Using LAK in VASP, I worked out the net spin moment per atom and degree of spin polarisation near the Fermi level for 7 crystals that contain phosphorus, and these calculated values make up the table below. Prior to the calculations reported here, each structure was relaxed with PBEsol. Unlike the other columns, the mean atomic mass comes straight from the formula rather than from the calculations.

| crystal | mean atomic mass (u) | net moment per atom (μB) | degree of spin polarisation (%) |
|---|---|---|---|
| EuZn2SbP (P3m1) | 87.1 | 1.4 | 92 |
| EuZn2BiP (P3m1) | 104.5 | 1.4 | 74 |
| EuZn2AsP (P3m1) | 77.7 | 1.4 | 100 |
| Fe4P (Pm-3m) | 50.9 | 2.2 | 55 |
| CrGaP (P-62m) | 50.9 | 0.6 | 4 |
| InFe2P (P2_1) | 64.4 | 1.0 | 15 |
| ErP2 (P6/mmm) | 76.4 | 0.9 | 57 |

The degree of spin polarisation near the Fermi level ranges from 4 % for CrGaP up to 100 % for EuZn2AsP. There is a general tendency for the mean atomic mass to be higher where the degree of spin polarisation near the Fermi level is higher. One exception concerns EuZn2AsP and EuZn2BiP. The degree of spin polarisation near the Fermi level is higher for EuZn2AsP (100 %) than for EuZn2BiP (74 %), while the mean atomic mass of EuZn2AsP, at 77.7 u, is lower than that of EuZn2BiP, at 104.5 u. Taking the 3 crystals that contain zinc on their own gives a mean degree of spin polarisation near the Fermi level of 89 %, while the rest of the table averages 33 %. Along EuZn2AsP 100 %, EuZn2SbP 92 %, EuZn2BiP 74 % the degree of spin polarisation near the Fermi level drops with each step down the group.